Calculated electron affinity, minimum direct gap and ionisation energy for sheets that contain sulfur

Below are electron affinity, minimum direct gap and ionisation energy of 6 sheets that contain sulfur. None of the values is measured. They were computed in GPAW 26.7.0 with LDA. Structure relaxation used a different method: PBE+D3(BJ).

\begin{tabular}{lrrrr}
\hline
crystal & form & electron affinity (eV) & minimum direct gap (eV) & ionisation energy (eV) \\
\hline
SiS2 & 3 layers & 3.7 & 3.046 & 6.6 \\
HfS2 & 4 layers & 5.6 & 1.692 & 6.5 \\
SnS2 & turned 180°, S over S & 5.5 & 1.608 & 6.8 \\
PtS2 & 3 layers & 5.1 & 1.027 & 5.6 \\
Bi2S3 & parallel, S over S & 5.6 & 0.942 & 6.4 \\
ZrHf2Se3S3 & 3 layers & 5.5 & 0.558 & 5.9 \\
\hline
\end{tabular}

SiS2 has the largest minimum direct gap in the table: 3.046 eV. ZrHf2Se3S3 has the smallest: 0.558 eV. Sorting by ionisation energy roughly sorts by minimum direct gap too. The crystals with a higher ionisation energy mostly show a larger minimum direct gap. SnS2 and SiS2 form an exception. SnS2 has a higher ionisation energy (6.8 eV against 6.6 eV). Its minimum direct gap is smaller all the same (1.608 eV against 3.046 eV).